The table lists the calculated density of states near the Fermi level and maximum atomic spin moment of 14 crystals of three elements, obtained with r2SCAN+rVV10 in the unnamed code. All structures are those obtained by prior relaxation with r2SCAN.

| crystal | DOS within 0.2 eV of the Fermi level (states/eV per atom) | max. spin moment of an atom (μB) |
|---|---|---|
| Zn2Ni5Cu (I4/mmm) | 0.77 | 0.518 |
| Sr2VO4 (I4/mmm) | 0.28 | 0.792 |
| TiAlAg2 (P4/mmm) | 0.48 | 1.056 |
| Ni4PdPt2 (R3m) | 0.75 | 1.085 |
| SrRuO3 (I4/mcm) | 0.24 | 1.123 |
| SrRuO3 (Imma) | 0.24 | 1.126 |
| TiRuO4 (Cmmm) | 0.39 | 1.140 |
| SrRuO3 (cubic perovskite) | 0.23 | 1.165 |
| Th2CoAu3 (P-6m2) | 0.84 | 1.826 |
| ZrCoF6 (Fm-3m) | 0.96 | 2.635 |
| FeCo4Ni4 (I4/mmm) | 0.97 | 2.997 |
| Sr2MnO3 (Immm) | 0.11 | 3.216 |
| In2FeF4 (I4/mmm) | 0.57 | 3.481 |
| Mn4GeTe5 (R-3m) | 0.12 | 4.710 |

Of the crystals listed, Mn4GeTe5 has the largest maximum atomic spin moment (4.710 μB) and Zn2Ni5Cu the smallest maximum atomic spin moment (0.518 μB). The table shows no clear relation between density of states near the Fermi level and maximum atomic spin moment.